A table of band gap, formation energy and mean nearest-neighbour distance for crystals that contain zinc

Collected here are 9 crystals that contain zinc together with their band gap, formation energy and mean nearest-neighbour distance, as calculated in CP2K with LDA.

| crystal | structure | band gap (eV) | formation energy (eV/atom) | mean nearest-neighbour distance (Å) |
|---|---|---|---|---|
| ZnCu | CsCl type | 0.0 | -0.11 | 2.4985 |
| ZnCu2GeSe4 | I-42m | 0.0 | -0.34 | 2.3712 |
| ZnCu | R-3m | 0.0 | -0.08 | 2.5494 |
| Zn7GeO8 | Cm | 0.3 | -1.47 | 1.9684 |
| Zn2CdHgSe2S2 | Pm | 0.3 | -0.58 | 2.3985 |
| Zn3Al3SbAs2Se3 | Cm | 0.9 | -0.53 | 2.4301 |
| MgZn3Te4 | P3m1 | 1.4 | -0.50 | 2.6272 |
| Zn3CdS4 | P-4m2 | 1.6 | -0.86 | 2.3295 |
| Zn2Al3GaO8 | Cm | 2.4 | -2.56 | 1.8864 |

Crystals with a higher formation energy tend to have a larger mean nearest-neighbour distance as well. One exception is ZnCu (CsCl type), which has a higher formation energy than MgZn3Te4 (-0.11 eV/atom against -0.50 eV/atom) but a smaller mean nearest-neighbour distance (2.4985 Å against 2.6272 Å). The largest mean nearest-neighbour distance belongs to MgZn3Te4 (2.6272 Å) and the smallest to Zn2Al3GaO8 (1.8864 Å).